We start from a table of 10 crystals that contain sulfur. The columns give the band gaps, which were obtained from TPSS calculations run in VASP 6.6.1. Before these calculations, the crystal structures had been relaxed with PBEsol. Unlike the other columns, the mean atomic mass was not calculated with the method above but worked out from the formula.

```
crystal             mean atomic mass (u)  band gap (eV)
Ag4SO (P-43m)                      79.92           0.89
CdS (zinc blende)                  72.23           1.35
YbPbS2 (R-3m)                     111.09           1.67
LiTi2S4 (spinel)                   32.99           0.00
Ag2S (Pn-3m)                       82.60           1.79
Cd5TeSe2S2 (I-4m2)                 91.17           0.72
MnCoS2 (R-3m)                      44.50           0.00
GeSeS (I2_12_12_1)                 61.22           1.76
Cd3PbSe2S2 (Cm)                    95.81           0.68
MgCd2S3 (P3m1)                     57.55           1.81
```

Plotting mean atomic mass against band gap for this table would show a scatter without a clear trend.